Calculated values of elastic constant C12, heat capacity at 300 K and minimum optical phonon frequency for 10 crystals that contain palladium are collected in the table. All calculations used PET-OMAD-S and were run in UPET 0.3.1.

| crystal | structure | C12 (GPa) | isobaric heat capacity at 300 K (J/(K·mol of atoms)) | min. optical phonon at Γ (cm⁻¹) |
|---|---|---|---|---|
| PdO | P4_2/mmc | 98.90 | 19.5 | 157 |
| MgAgPdSn | F-43m | 92.86 | 25.3 | 82 |
| YPd2Si2 | I4/mmm | 77.38 | 23.2 | 108 |
| SrPd2P2 | I4/mmm | 67.88 | 23.9 | 88 |
| BaPd2 | cubic Laves | 67.08 | 24.9 | 83 |
| LiMgCdPd | F-43m | 66.23 | 23.7 | 135 |
| PdBiSe | P2_13 | 65.70 | 24.5 | 47 |
| Li2PdSb | F-43m | 65.68 | 23.1 | 135 |
| LuPdSb | half-Heusler | 62.15 | 24.8 | 138 |
| CdPdF6 | R-3 | 8.02 | 20.9 | 114 |

The elastic constant C12 ranges from 8.02 GPa for CdPdF6 to 98.90 GPa for PdO. Ranked by elastic constant C12, the crystals show no orderly sequence in minimum optical phonon frequency. BaPd2 and LiMgCdPd have nearly the same elastic constant C12, 67.08 GPa and 66.23 GPa, but clearly different values of minimum optical phonon frequency, 83 cm⁻¹ and 135 cm⁻¹.